Listed below are 8 films that contain nitrogen with their density of states near the Fermi level and surface energy, as obtained from PBE calculations in SIESTA.

| crystal | crystal structure | film | DOS within 0.2 eV of the Fermi level (states/eV per atom) | surface energy (J/m²) |
|---|---|---|---|---|
| HfTi2N3(010) | Immm | 8.7 Å | 0.5 | 1.47 |
| Ti3MoN2(010) | Imm2 | 6.3 Å | 1.0 | 1.99 |
| HfTi5N6(100) | C2/m | 6.5 Å | 0.4 | 1.59 |
| Sc2CN(110) | P4/mmm | 11.5 Å | 0.5 | 1.30 |
| Hf2TiCN2(10-10) | P-3m1 | 11.0 Å | 0.4 | 2.84 |
| Zr3N2(0001) | R-3c | 10.4 Å | 0.8 | 2.47 |
| Ti2Mo2CN(100) | Imm2 | 6.3 Å | 1.1 | 2.13 |
| HfTi3CN3(11-20) | R3m | 6.2 Å | 0.5 | 2.96 |

Within this set of crystals, the surface energy cannot be inferred from the density of states near the Fermi level, since no clear connection between the two is present. The 4 crystals that contain hafnium have a mean density of states near the Fermi level of 0.5 states/eV per atom, the remaining ones a mean of 0.9 states/eV per atom.